Below are the elastic constant C13 and formation energy of 6 crystals of three elements. All values were calculated with PBE, using VASP.

\begin{tabular}{lrrr}
\hline
crystal & structure & C13 (GPa) & formation energy (eV/atom) \\
\hline
ZnGeCl6 & R-3 & 20.75 & -0.772 \\
Hf2P2S & P-3m1 & 47.07 & -0.818 \\
NaLiS & P6\_3/mmc & 17.81 & -1.166 \\
Ni2RuSi6 & I4/mmm & 143.37 & -0.358 \\
YGaN2 & P4/mmm & 97.09 & -0.641 \\
MoTeO6 & P4mm & 35.31 & -1.320 \\
\hline
\end{tabular}

In most cases, a crystal whose formation energy is higher also has a higher elastic constant C13. Compare ZnGeCl6 with Hf2P2S: the formation energy is -0.772 eV/atom and -0.818 eV/atom, so ZnGeCl6 has the higher formation energy. The elastic constant C13 of ZnGeCl6 (20.75 GPa) is nevertheless lower than that of Hf2P2S (47.07 GPa). The highest formation energy belongs to Ni2RuSi6 (-0.358 eV/atom), the lowest formation energy to MoTeO6 (-1.320 eV/atom).